## Volume per atom, density and density of states near the Fermi level of crystals of the NiAs type

The table lists the volume per atom, density and density of states near the Fermi level of 6 crystals of the NiAs type, calculated with PBE+D3 in CP2K.

| crystal | volume per atom (Å³) | density (g/cm³) | DOS within 0.2 eV of the Fermi level (states/eV per atom) |
|---|---|---|---|
| CuBi | 21.47 | 10.54 | 0.410 |
| LuS | 19.35 | 8.88 | 0.583 |
| InTe | 30.68 | 6.56 | 0.345 |
| NaSb | 28.37 | 4.24 | 0.511 |
| SiC | 8.37 | 3.98 | 0.117 |
| BP | 10.09 | 3.44 | 0.258 |

The density of states near the Fermi level ranges from 0.117 states/eV per atom for SiC to 0.583 states/eV per atom for LuS. As a rule, where the density is higher, the density of states near the Fermi level is higher too. Exceptions exist. For CuBi, the density is 10.54 g/cm³ and the density of states near the Fermi level 0.410 states/eV per atom, for LuS they are 8.88 g/cm³ and 0.583 states/eV per atom, so the density of CuBi is higher while its density of states near the Fermi level is lower.